# Results for gallium interstitials: maximum shift of a host atom and maximum gap near the Fermi level

For 14 gallium interstitials, the table shows the maximum shift of a host atom and maximum gap near the Fermi level. These were obtained from r2SCAN calculations in VASP 6.6.1.

```
crystal	crystal structure	defect	max. shift of a host atom (Å)	max. gap near the Fermi level (eV)
AlGa2InSb4	Cm	Ga interstitial, cell of 33 atoms	0.20	0.2
Ga2SbAs	P-4m2	Ga interstitial, cell of 33 atoms	0.15	0.3
GaCuTe2	I-42d	Ga interstitial, cell of 33 atoms	0.24	0.5
Ga6SbAs5	P31m	Ga interstitial, cell of 37 atoms	0.12	0.5
Ga3In2As5	Imm2	Ga interstitial, cell of 31 atoms	0.24	0.5
Sc5GaN6	Amm2	Ga interstitial, cell of 25 atoms	0.88	0.6
GaAlAs2	Cm	Ga interstitial, cell of 25 atoms	0.17	0.6
Ga4InN5	I-4	Ga interstitial, cell of 31 atoms	1.19	0.7
Al4GaInAs6	C222	Ga interstitial, cell of 25 atoms	2.35	0.7
Al2GaAs3	P3m1	Ga interstitial, cell of 25 atoms	0.19	0.7
GaCuS2	I-42d	Ga interstitial, cell of 33 atoms	0.80	0.8
Ga2Se3	Cc	Ga interstitial, cell of 31 atoms	1.03	1.1
Al4GaAsP4	Cm	Ga interstitial, cell of 31 atoms	0.24	1.3
Ga2BiSe4	P4/nnc	Ga interstitial, cell of 29 atoms	0.05	1.6
```

No clear link between the maximum shift of a host atom and the maximum gap near the Fermi level can be seen here. The 4 crystals that contain indium have a mean maximum shift of a host atom of 0.99 Å. For the others, the mean is 0.39 Å.